Calculated values of the density, density of states near the Fermi level, lattice parameter a and formation energy are reported for 10 crystals of space group Pmmm that contain tungsten. GPAW was used throughout, with PBEsol as the method.

| crystal | density (g/cm³) | DOS within 0.2 eV of the Fermi level (states/eV per atom) | a (Å) | formation energy (eV/atom) |
|---|---|---|---|---|
| Re7W | 20.9 | 0.809 | 2.7528 | 0.10 |
| CoNiW2 | 15.7 | 0.683 | 2.6370 | 0.02 |
| CoNiPtW | 16.2 | 1.320 | 3.5293 | −0.05 |
| TaNbW2 | 16.2 | 0.680 | 3.2002 | −0.06 |
| TiTaW6 | 17.5 | 0.492 | 3.1629 | −0.08 |
| HfRu2W | 15.0 | 1.008 | 3.0157 | −0.15 |
| ZrWSi2 | 8.7 | 0.554 | 3.4738 | −0.22 |
| Zr2TaWSi4 | 8.5 | 0.571 | 3.6415 | −0.33 |
| ZrTi2WSi4 | 6.7 | 0.621 | 3.6002 | −0.42 |
| Ti3WSi4 | 6.4 | 0.588 | 3.4882 | −0.45 |

Among the crystals considered, Zr2TaWSi4 has the largest lattice parameter a, at 3.6415 Å, while the smallest lattice parameter a, 2.6370 Å, is obtained for CoNiW2. Crystals with a larger lattice parameter a tend to have a lower formation energy.

A deviation is observed for CoNiPtW compared with HfRu2W. Its lattice parameter a is larger (3.5293 Å against 3.0157 Å), but its formation energy (−0.05 eV/atom) is higher than that of HfRu2W (−0.15 eV/atom). A further exception is found for Zr2TaWSi4 and Ti3WSi4. Although the lattice parameter a of Zr2TaWSi4 is larger (3.6415 Å against 3.4882 Å), its formation energy is higher (−0.33 eV/atom against −0.45 eV/atom). For ZrWSi2 and Ti3WSi4, the lattice parameter a is practically identical, at 3.4738 Å and 3.4882 Å, whereas the formation energy differs markedly, at −0.22 eV/atom and −0.45 eV/atom. Averaged over the 4 crystals that contain silicon, the lattice parameter a is 3.5509 Å. For the rest of the table, the average is 3.0497 Å.